Computed Debye temperature, Poisson's ratio, density and shear modulus of crystals of space group P-6m2

Quantum ESPRESSO calculations at the PBEsol level provide the Debye temperature, Poisson's ratio, density and shear modulus listed here for 7 crystals of space group P-6m2.

| crystal | elastic Debye temperature (K) | Poisson's ratio | density (g/cm³) | shear modulus (GPa) |
|---|---|---|---|---|
| AlGaIn2O6 | 543 | 0.31 | 6.258 | 83 |
| Cd2SeS | 170 | 0.42 | 6.519 | 13 |
| Sc7Ti | 385 | 0.26 | 3.343 | 36 |
| CaScGeH | 343 | 0.30 | 3.514 | 26 |
| CsSr2AsI2 | 165 | 0.26 | 4.478 | 13 |
| W2MoN3 | 536 | 0.31 | 13.941 | 171 |
| NiRh3 | 426 | 0.33 | 11.820 | 106 |

The highest density in the table belongs to W2MoN3 (13.941 g/cm³), the lowest to Sc7Ti (3.343 g/cm³). The table shows a tendency for a higher density to go along with a higher Poisson's ratio. W2MoN3 and Cd2SeS go against this tendency. The density of W2MoN3 is higher (13.941 g/cm³ against 6.519 g/cm³), but its Poisson's ratio is lower (0.31 against 0.42).